Results for crystals with the rock-salt structure that contain selenium: volume per atom and density

Calculations with AM05, run in SIESTA 5.4.2, provide the volume per atom and density of the 8 crystals with the rock-salt structure that contain selenium below. Unlike the other columns, the mean atomic mass follows directly from the formula, not from the calculations.

```
crystal  mean atomic mass (u)  volume per atom (Å³)  density (g/cm³)
PbSe                    143.1                  29.4             8.09
CdSe                     95.7                  22.6             7.04
LaSe                    108.9                  27.8             6.50
SnSe                     98.8                  27.2             6.04
YSe                      83.9                  23.4             5.96
GeSe                     75.8                  22.5             5.60
BaSe                    108.2                  35.7             5.03
MgSe                     51.6                  20.7             4.14
```

The table places BaSe at the top in volume per atom with 35.7 Å³ and MgSe at the bottom with 20.7 Å³. A higher mean atomic mass generally goes along with a larger volume per atom in this table, although the trend is not strict. Against the trend, the volume per atom of PbSe is smaller than that of BaSe, 29.4 Å³ against 35.7 Å³, although its mean atomic mass is higher, 143.1 u against 108.2 u.